## Crystals that contain aluminium: formation energy, density and mean nearest-neighbour distance

We calculated the formation energy, density and mean nearest-neighbour distance of 10 crystals that contain aluminium with PBEsol in VASP 6.6.1, and the results are listed below.

```
crystal             formation energy (eV/atom)  density (g/cm³)  mean nearest-neighbour distance (Å)
TaAlRu2 (P4/mmm)                       -0.6500           11.841                                2.645
Al5Ni3CuRu (P4mm)                      -0.5993            6.421                                2.508
Sr2NbAlO6 (P4/mmm)                     -3.0905            5.434                                2.078
AlIn4Sb5 (Cm)                          -0.0783            5.429                                2.762
Al5In3N8 (Cm)                          -0.8803            5.030                                1.936
Al6CoNi2 (P-31m)                       -0.2715            4.636                                2.435
YAl4N5 (C2/m)                          -1.3372            4.583                                2.009
Al9GaIn2N12 (P31m)                     -1.1408            4.341                                1.912
AlGa3InAsP4 (Cm)                       -0.3678            4.226                                2.383
Al3SbAs2 (Cm)                          -0.3050            3.916                                2.494
```

Looking down the formation energy column, the largest value belongs to AlIn4Sb5 (-0.0783 eV/atom) and the smallest to Sr2NbAlO6 (-3.0905 eV/atom). The mean nearest-neighbour distance and the formation energy mostly go up together in this table: a larger mean nearest-neighbour distance usually comes with a higher formation energy. TaAlRu2 goes against this: its mean nearest-neighbour distance is larger than that of Al6CoNi2 (2.645 Å against 2.435 Å), yet its formation energy is lower (-0.6500 eV/atom against -0.2715 eV/atom).